# Calculated net spin moment per atom and formation energy of crystals that contain phosphorus

The table lists the net spin moment per atom and formation energy of 9 crystals that contain phosphorus, calculated with PBE+U in VASP 6.6.1. The formula, not the calculation, gives the mean atomic mass.

| crystal | structure | mean atomic mass (u) | net moment per atom (μB) | formation energy (eV/atom) |
|---|---|---|---|---|
| MnZn2P2O9 | I4cm | 27.97 | 0.21 | −2.19 |
| Eu3AlP3 | Cmce | 82.25 | 3.00 | −1.07 |
| Mn3PO7 | R3m | 27.98 | 1.09 | −2.13 |
| Rb2NiP2O7 | Cm | 33.63 | 0.17 | −2.43 |
| Ni2BiPO6 | Cmcm | 45.33 | 0.00 | −1.93 |
| GdMn4P12 | Im-3 | 44.04 | 0.13 | −0.48 |
| Ti2MnP2O10 | Fdd2 | 24.84 | 0.33 | −2.91 |
| Sr3Eu2Mg2P6 | Pbam | 61.63 | 1.00 | −0.90 |
| GdNi4P2 | P4_2/mnm | 64.85 | 1.02 | −0.80 |

The mean atomic mass mostly follows the formation energy, being higher in crystals whose formation energy is higher. GdMn4P12 and Eu3AlP3 run against the tendency. GdMn4P12 has the higher formation energy, −0.48 eV/atom against −1.07 eV/atom, yet the lower mean atomic mass, 44.04 u against 82.25 u.

The formation energy is highest for GdMn4P12 and lowest for Ti2MnP2O10, at −0.48 eV/atom and −2.91 eV/atom. The formation energy averages −2.32 eV/atom among the 5 crystals that contain oxygen and −0.81 eV/atom among the others.